Using SevenNet-l3i5 in SevenNet, we calculated the volume per atom and density of 12 crystals that contain lithium, and the results are collected in the table below. Unlike the other columns, the mean atomic mass was not calculated but simply read off the chemical formula.

<table>
<tr><th>crystal</th><th>structure</th><th>volume per atom (Å³)</th><th>mean atomic mass (u)</th><th>density (g/cm³)</th></tr>
<tr><td>LiBTe2</td><td>P3m1</td><td>23.0</td><td>68.2</td><td>4.930</td></tr>
<tr><td>LiAl2Cd2</td><td>P4/nmm</td><td>22.0</td><td>57.1</td><td>4.305</td></tr>
<tr><td>Li2AuCl3</td><td>P-3m1</td><td>18.9</td><td>52.9</td><td>4.656</td></tr>
<tr><td>KLiTa2O6</td><td>R3m</td><td>12.9</td><td>50.4</td><td>6.475</td></tr>
<tr><td>Li2O</td><td>Pn-3m</td><td>12.4</td><td>10.0</td><td>1.332</td></tr>
<tr><td>CaLiAlF6</td><td>P312</td><td>12.1</td><td>20.9</td><td>2.865</td></tr>
<tr><td>LiNbO3</td><td>P4/mbm</td><td>11.9</td><td>29.6</td><td>4.143</td></tr>
<tr><td>LiTa2AgO6</td><td>R32</td><td>11.8</td><td>57.3</td><td>8.069</td></tr>
<tr><td>LiNbZnO4</td><td>P4_322</td><td>11.5</td><td>32.7</td><td>4.708</td></tr>
<tr><td>Li2Mn3CoO8</td><td>R-3m</td><td>10.2</td><td>26.1</td><td>4.261</td></tr>
<tr><td>Li4ZrTiO6</td><td>C2</td><td>9.7</td><td>21.9</td><td>3.756</td></tr>
<tr><td>Li5V4O8</td><td>F-43m</td><td>9.3</td><td>21.6</td><td>3.861</td></tr>
</table>

For density, LiTa2AgO6 sits at the upper end of the table with 8.069 g/cm³ and Li2O at the lower end with 1.332 g/cm³. Where the mean atomic mass is higher, the density is usually higher as well. The comparison of LiAl2Cd2 with KLiTa2O6 goes against the trend. With 57.1 u to 50.4 u, LiAl2Cd2 has the higher mean atomic mass, but with 4.305 g/cm³ to 6.475 g/cm³, its density is the lower of the two. Heavier atoms do not guarantee a denser crystal. LiAl2Cd2 has them, yet its volume per atom, 22.0 Å³, is enough larger than that of KLiTa2O6, 12.9 Å³, to leave it the less dense of the two. LiAl2Cd2 and LiTa2AgO6 have almost the same mean atomic mass, 57.1 u and 57.3 u, yet their density differs clearly: 4.305 g/cm³ against 8.069 g/cm³.

It is worth remembering that such calculations say nothing about whether every one of these crystals can be synthesised. Some are known only as predictions.